**Mean nearest-neighbour distance and surface energy of films with (100) faces, as calculated**

Each row is one of 15 films with (100) faces, and the columns give the mean nearest-neighbour distance and surface energy. The numbers are calculated, using PET-OMat-S as implemented in UPET 0.3.1.

```
crystal          crystal structure    film  mean nearest-neighbour distance (Å)  surface energy (J/m²)
ScNi2Si2(100)               I4/mmm   7.6 Å                                 2.34                   1.78
BaZrS3(100)                   Pnma   3.5 Å                                 2.59                   0.77
Ta2W2CN3(100)                 Imm2   4.4 Å                                 2.09                   2.63
CuAgAu2Sn2(100)               Immm   7.9 Å                                 2.72                   0.67
GaIn4P5(100)                  Imm2   8.2 Å                                 2.48                   0.58
LiZrSiP(100)                P4/nmm   7.1 Å                                 2.47                   1.71
NaPd3(100)                  I4/mmm   3.9 Å                                 2.69                   0.65
VNiPt(100)                    Imm2   4.0 Å                                 2.42                   2.33
ZrCoP2(100)                 P4/nmm   3.6 Å                                 2.30                   1.47
CsPbBr3(100)                I4/mcm  12.5 Å                                 3.09                   0.10
La2CuO4(100)                I4/mmm   7.9 Å                                 2.15                   0.89
Mg3RuC4(100)                  Immm   5.1 Å                                 1.80                   1.13
AgAuPdSn(100)               Pmn2_1   4.7 Å                                 2.84                   0.66
WP(100)                     I4_1md   9.6 Å                                 2.42                   2.15
Mn2Fe3(100)                   C2/m  11.5 Å                                 2.41                   2.67
```

If you sort by mean nearest-neighbour distance, the surface energy tends to drop as you go along. It is a tendency, not a strict rule. Not every pair fits. For VNiPt(100) the mean nearest-neighbour distance is 2.42 Å and for Mg3RuC4(100) it is 1.80 Å, so VNiPt(100) is ahead there. Its surface energy, however, is higher: 2.33 J/m² for VNiPt(100), 1.13 J/m² for Mg3RuC4(100). The mean nearest-neighbour distance spans from 1.80 Å for Mg3RuC4(100) up to 3.09 Å for CsPbBr3(100).